### Computed band gaps of crystals that contain arsenic

The table holds calculated band gaps. It covers 10 crystals that contain arsenic. The method is PBE, and the program is CP2K. The input structures had been relaxed with LDA. The mean atomic mass is derived from the formula, not from the calculations.

| crystal | band gap (eV) | mean atomic mass (u) |
|---|---|---|
| GaInAsN (R3m) | 0.000 | 68.4 |
| LuIn2Bi2As (P-6m2) | 0.000 | 149.6 |
| Na2NiAs2 (Cmcm) | 0.000 | 50.9 |
| Ag2SnBiAsS6 (P312) | 0.000 | 73.7 |
| MoAs (I4_1md) | 0.000 | 85.4 |
| InAgAsI (R3m) | 0.209 | 106.1 |
| PdAs2 (C2/c) | 0.342 | 85.4 |
| ZnGeAs2 (I-42d) | 0.381 | 72.0 |
| Tl2SnBiAsS6 (P3) | 0.729 | 91.2 |
| AlGa2As3 (P3m1) | 0.918 | 65.2 |

The band gaps and the mean atomic masses in this table are not clearly related.